Here are 6 crystals that contain hafnium. For each I give the transverse speed of sound and maximum atomic spin moment as I calculated them at the PBE level with the unnamed code.

```
crystal            transverse speed of sound (km/s)  max. spin moment of an atom (μB)
Sr2HfFeO6 (Fm-3m)                              3.76                               1.6
HfVO4 (I4_1md)                                 3.70                               0.8
Sr2HfRuO6 (C2/m)                               3.00                               1.1
HfNiO3 (R-3)                                   2.82                               1.6
HfZnFe2O6 (R3)                                 2.77                               3.5
HfCoO3 (R-3)                                   2.40                               2.5
```

Where the maximum atomic spin moment is larger, the transverse speed of sound is mostly lower. An exception I noticed is Sr2HfFeO6: its maximum atomic spin moment of 1.6 μB is above the 1.1 μB of Sr2HfRuO6, but its transverse speed of sound, 3.76 km/s, is higher than the 3.00 km/s I get for Sr2HfRuO6. The spread in transverse speed of sound is set by Sr2HfFeO6, at 3.76 km/s, and HfCoO3, at 2.40 km/s.